This table covers 11 crystals of space group C2/m. It gives their mean nearest-neighbour distance, formation energy and transverse speed of sound, calculated with PET-OMAD-S. The program was UPET.

| crystal | mean nearest-neighbour distance (Å) | formation energy (eV/atom) | transverse speed of sound (km/s) |
|---|---|---|---|
| Y3Sc4N7 | 2.27 | -1.95 | 5.138 |
| Sr3Hf3Al16 | 2.73 | -0.16 | 2.860 |
| W2Mo5 | 2.71 | 0.00 | 2.775 |
| Pb5Se3S2 | 2.99 | -0.53 | 1.701 |
| Hf4InAg | 3.01 | -0.15 | 1.535 |
| ZrHf5N6 | 2.23 | -1.95 | 3.441 |
| HfMo3N4 | 2.16 | -0.86 | 4.181 |
| NbW2Mo | 2.74 | -0.04 | 2.534 |
| Cu6Pt | 2.50 | -0.06 | 2.062 |
| ZrHfTi2S8 | 2.44 | -1.46 | 2.622 |
| Sc2GaBiN4 | 2.19 | -0.76 | 3.471 |

Y3Sc4N7 has the highest transverse speed of sound in the table, 5.138 km/s. Hf4InAg has the lowest transverse speed of sound, 1.535 km/s. As a rule, the transverse speed of sound is lower where the mean nearest-neighbour distance is larger. The rule is not strict.

Compare Y3Sc4N7 and Sc2GaBiN4. The mean nearest-neighbour distance of Y3Sc4N7 is larger: 2.27 Å against 2.19 Å. But its transverse speed of sound is higher: 5.138 km/s against 3.471 km/s. Sr3Hf3Al16 and Cu6Pt form a further exception. With 2.73 Å, Sr3Hf3Al16 has a larger mean nearest-neighbour distance than Cu6Pt with 2.50 Å. But the transverse speed of sound of Sr3Hf3Al16 is higher: 2.860 km/s for Sr3Hf3Al16, 2.062 km/s for Cu6Pt. Split the table. The 4 crystals that contain nitrogen average 4.058 km/s in transverse speed of sound. The others average 2.298 km/s.